The table lists 7 crystals of space group Pmm2 that contain selenium with their lattice parameter c, mean nearest-neighbour distance and band gap, calculated with LAK in VASP.

| crystal | c (Å) | mean nearest-neighbour distance (Å) | band gap (eV) |
|---|---|---|---|
| CdPbSeS | 6.5852 | 2.71 | 1.4 |
| ZnCdSeS | 5.9069 | 2.47 | 1.7 |
| MgZn3Se4 | 5.8013 | 2.50 | 2.4 |
| MgCdSeS | 5.9316 | 2.53 | 2.4 |
| MgHgTeSe | 6.2928 | 2.71 | 0.8 |
| CdHgSeS | 6.1301 | 2.63 | 0.4 |
| MgZnTeSe | 6.1027 | 2.60 | 2.1 |

- Where the mean nearest-neighbour distance is larger, the lattice parameter c is mostly larger too.
- An exception is MgZn3Se4: its mean nearest-neighbour distance is larger than that of ZnCdSeS (2.50 Å against 2.47 Å), yet its lattice parameter c is smaller (5.8013 Å against 5.9069 Å).
- The largest lattice parameter c in the table is found for CdPbSeS (6.5852 Å), the smallest for MgZn3Se4 (5.8013 Å).
- The 3 crystals that contain zinc have a mean lattice parameter c of 5.9370 Å, the others one of 6.2349 Å.